### Maximum atomic spin moment and mean nearest-neighbour distance across a set of crystals of two elements

For this exercise we calculated the maximum atomic spin moment and mean nearest-neighbour distance of 6 crystals of two elements with rSCAN, using VASP, and collected the results in the table.

| crystal | structure | max. spin moment of an atom (μB) | mean nearest-neighbour distance (Å) |
|---|---|---|---|
| MnAu2 | I4/mmm | 4.1 | 2.77 |
| NdO | rock salt | 3.0 | 2.50 |
| FeCo | Cmmm | 2.8 | 2.44 |
| VPt | CsCl type | 2.1 | 2.70 |
| Co3Pd | Cu3Au type | 2.0 | 2.57 |
| VRh | CsCl type | 1.6 | 2.63 |

Knowing the maximum atomic spin moment of a crystal here tells us little about its mean nearest-neighbour distance. The mean nearest-neighbour distance is largest for MnAu2, at 2.77 Å, and smallest for FeCo, at 2.44 Å.